### Computed Fermi velocity and density of states near the Fermi level for crystals that contain copper

We ran SCAN in VASP 6.6.1 on 17 crystals that contain copper. What came out is the Fermi velocity and density of states near the Fermi level you see in the table. We didn't relax the structures in this step. They'd been relaxed with PBEsol before. Don't count the mean atomic mass as a result. It comes from the formula alone.

| crystal | structure | mean atomic mass (u) | mean Fermi velocity (×10⁵ m/s) | DOS within 0.2 eV of the Fermi level (states/eV per atom) |
|---|---|---|---|---|
| CoCu2Pt | P4mm | 95.28 | 4.4 | 0.520 |
| ZrCu | Cmcm | 77.39 | 2.5 | 0.883 |
| Co2CuAg | P2/m | 72.32 | 5.0 | 0.483 |
| ZnCuO2 | P3m1 | 40.23 | 2.3 | 0.629 |
| CoNiCu | I4mm | 60.39 | 4.0 | 0.674 |
| CoNiCu | P3m1 | 60.39 | 3.7 | 0.828 |
| TiAl2Cu | R3m | 41.34 | 3.2 | 0.547 |
| AlGaCu | Pmmm | 53.42 | 10.8 | 0.309 |
| NiCuRu | I4mm | 74.44 | 3.0 | 1.128 |
| CuMo | P4/nmm | 79.75 | 4.4 | 0.514 |
| AlNiCuPt | P4mm | 86.08 | 4.6 | 0.464 |
| Co2NiCu | R3m | 60.03 | 3.7 | 0.772 |
| GaCu2Au | Heusler | 98.45 | 12.4 | 0.258 |
| TiCu | P4/nmm | 55.71 | 3.9 | 0.557 |
| ZnCu | P4/mmm | 64.46 | 13.8 | 0.240 |
| Al3Cu | P4/mmm | 36.12 | 10.2 | 0.323 |
| CuBiO2 | P4mm | 76.13 | 5.4 | 0.181 |

- The density of states near the Fermi level and the Fermi velocity mostly pull in opposite directions. The crystals with the higher density of states near the Fermi level tend to have the lower Fermi velocity.
- Here's an exception. The density of states near the Fermi level of CoNiCu (I4mm), 0.674 states/eV per atom, is higher than the 0.547 states/eV per atom of TiAl2Cu. Even so, the Fermi velocity of CoNiCu (I4mm) is higher: 4.0 ×10⁵ m/s, where TiAl2Cu has 3.2 ×10⁵ m/s.
- For the Fermi velocity, the two ends are ZnCu at 13.8 ×10⁵ m/s and ZnCuO2 at 2.3 ×10⁵ m/s.